### The mean nearest-neighbour distance and density of crystals of three elements from calculation

Below are the mean nearest-neighbour distance and density of 11 crystals of three elements, obtained from SevenNet-l3i5 calculations in SevenNet.

```
crystal             mean nearest-neighbour distance (Å)  density (g/cm³)
HfSi2O6 (C2)                                       1.67              3.8
YCr2B6 (Immm)                                      1.93              5.2
Na3CuO3 (P4_2/mnm)                                 2.03              3.1
HfTiS4 (P2_12_12)                                  2.42              4.8
Y2SeO2 (I4/mmm)                                    2.46              5.3
GaInS3 (R32)                                       2.51              4.5
HfTi3Si4 (Pmmm)                                    2.65              5.9
SmGa3Pt (I-4m2)                                    2.66              9.7
InCuTe2 (I-42d)                                    2.67              5.8
Fe2RuPb (Heusler)                                  2.71             11.3
GaAuTe2 (P4/nmm)                                   2.80              8.5
```

Ordered by density, the crystals fall roughly into the same order of mean nearest-neighbour distance. YCr2B6 is an exception: its density is higher than that of GaInS3 (5.2 g/cm³ against 4.5 g/cm³), yet its mean nearest-neighbour distance is smaller (1.93 Å against 2.51 Å). Averaged over the 3 crystals that contain oxygen, the density is 4.1 g/cm³, against 7.0 g/cm³ for the rest. No crystal in the table exceeds Fe2RuPb in density, at 11.3 g/cm³, and none falls below Na3CuO3, at 3.1 g/cm³.